We calculate melting point, Drude plasma energy and bulk modulus for 6 crystals of the CsCl type with PBEsol, using VASP, and list them below. Melting points come from a machine-learned potential, with a correction to PBEsol.

| crystal | melting point (K) | Drude plasma energy (eV) | bulk modulus (GPa) |
|---|---|---|---|
| YAu | 1791.5 | 5.4 | 96.30 |
| ScCu | 1396.6 | 5.2 | 97.34 |
| MgAu | 1352.3 | 8.8 | 93.32 |
| LaAg | 1133.6 | 5.2 | 57.63 |
| MgAg | 1098.0 | 8.5 | 72.92 |
| SrHg | 1074.5 | 5.2 | 33.29 |

Of all entries, ScCu has the highest bulk modulus, 97.34 GPa, and SrHg the lowest, 33.29 GPa. A higher melting point mostly goes with a higher bulk modulus. Compare YAu with ScCu: the melting point of YAu is higher at 1791.5 K (against 1396.6 K), but its bulk modulus of 96.30 GPa is lower than the 97.34 GPa of ScCu.